# Computed formation energy, volume per atom and maximum zone-centre phonon frequency without LO shift of crystals that contain oxygen

For 11 crystals that contain oxygen, formation energy, volume per atom and maximum zone-centre phonon frequency without LO shift were calculated with MACE-MPA-0 in MACE 0.3.16 and are tabulated below. The mean atomic mass is not a calculated result but follows from the formula.

| crystal | structure | formation energy (eV/atom) | volume per atom (Å³) | max. phonon at Γ, no LO shift (cm⁻¹) | mean atomic mass (u) |
|---|---|---|---|---|---|
| LaTiAl2O6 | P4/nbm | -3.0407 | 10.38 | 940.46 | 33.67 |
| Mg4HgO5 | R-3m | -2.2781 | 10.63 | 580.75 | 37.78 |
| BaCaTiO4 | I4mm | -3.0972 | 14.35 | 592.70 | 41.32 |
| CaZr2SnO6 | P4/mmm | -2.8209 | 14.54 | 770.62 | 43.72 |
| Mg2GeSe2O2 | Cm | -1.4710 | 21.12 | 694.89 | 44.45 |
| Zr5C2O3 | R-3m | -1.8700 | 12.73 | 552.76 | 52.81 |
| Hf2GeSnO8 | Immm | -2.7053 | 11.94 | 751.12 | 56.36 |
| Ti4In2NO | P-3m1 | -1.2478 | 14.53 | 510.34 | 56.39 |
| In2CdO4 | spinel | -1.6100 | 14.46 | 571.17 | 58.01 |
| Ba3ZrHf2O9 | P-3m1 | -3.4782 | 15.05 | 745.88 | 66.95 |
| La2HfPbO6 | P4/mmm | -2.5528 | 15.56 | 734.67 | 75.95 |

Where the maximum zone-centre phonon frequency without LO shift is higher, the formation energy is usually lower. One departure: Hf2GeSnO8 exceeds BaCaTiO4 in maximum zone-centre phonon frequency without LO shift (751.12 cm⁻¹ against 592.70 cm⁻¹), while its formation energy of -2.7053 eV/atom is higher than the -3.0972 eV/atom of BaCaTiO4. The maximum zone-centre phonon frequency without LO shift is highest for LaTiAl2O6, at 940.46 cm⁻¹, and lowest for Ti4In2NO, at 510.34 cm⁻¹.